We calculated the Young's modulus and formation energy of 15 crystals of three elements. The method was PBEsol, and the program was the unnamed code. The results are in the table.

```
crystal    structure  Young's modulus (GPa)  formation energy (eV/atom)
Ta4SiC3     P6_3/mmc                  402.4                     -0.6434
TiTaAg2        P-6m2                  123.5                      0.2051
Si3Ge2Sn3        R3m                   92.5                      0.1192
CdHg4S5        I-4m2                   44.2                     -0.2874
ScInO3          R-3c                  151.2                     -2.4864
Y3AlN4          R-3m                  253.9                     -1.5691
Ta3W2N5        P-6m2                  510.1                     -0.8921
Zr3Si3N8         P-6                   83.4                     -1.1674
TiSi5C6         P3m1                  226.0                     -0.2037
HfMoO5        Pmc2_1                   32.7                     -2.4094
Ni5SiAs       P4/mmm                  203.2                     -0.3985
LiInTe2         Imma                   40.7                     -0.4957
W2MoO9          Cmmm                  282.2                     -2.0850
Al5InAs6        C222                   94.2                     -0.3931
VW2Si6          Fmmm                  410.8                     -0.4823
```

We looked for a link between formation energy and Young's modulus. The table showed none that was clear. The formation energy ranged from -2.4864 eV/atom for ScInO3 to 0.2051 eV/atom for TiTaAg2.